The table lists the mean nearest-neighbour distance and bulk modulus of 9 crystals that contain silicon, calculated with PET-OMat-S in UPET 0.3.1. The column of mean atomic mass is derived from the formula of each crystal rather than calculated.

| crystal | structure | mean atomic mass (u) | mean nearest-neighbour distance (Å) | bulk modulus (GPa) |
|---|---|---|---|---|
| SiGePb2 | C2/m | 129 | 2.62 | 28.4 |
| SiGe4Sn5 | Cm | 91 | 2.58 | 45.2 |
| La4MnFeCo2Si4 | I-42m | 75 | 2.57 | 26.8 |
| TaMnSi4 | C2/m | 58 | 2.56 | 175.3 |
| ZrHf4Ti2IrSi8 | Pm | 82 | 2.54 | 150.7 |
| TiWSi2 | Pmc2_1 | 72 | 2.49 | 187.7 |
| TiNi2RuSi8 | Cmmm | 41 | 2.38 | 140.9 |
| Mn2SiGe | P2_1 | 53 | 2.36 | 110.5 |
| Si6GeC7 | R3m | 23 | 1.90 | 202.5 |

Crystals with a higher bulk modulus mostly have a smaller mean nearest-neighbour distance. The trend is broken by TaMnSi4 and Mn2SiGe. With 175.3 GPa, TaMnSi4 has a higher bulk modulus than Mn2SiGe with 110.5 GPa, but the mean nearest-neighbour distance of TaMnSi4 (2.56 Å) is larger than that of Mn2SiGe (2.36 Å). The 3 crystals that contain titanium have a mean bulk modulus of 159.8 GPa. For the others, the mean is 98.1 GPa. The bulk modulus ranges from 26.8 GPa for La4MnFeCo2Si4 to 202.5 GPa for Si6GeC7.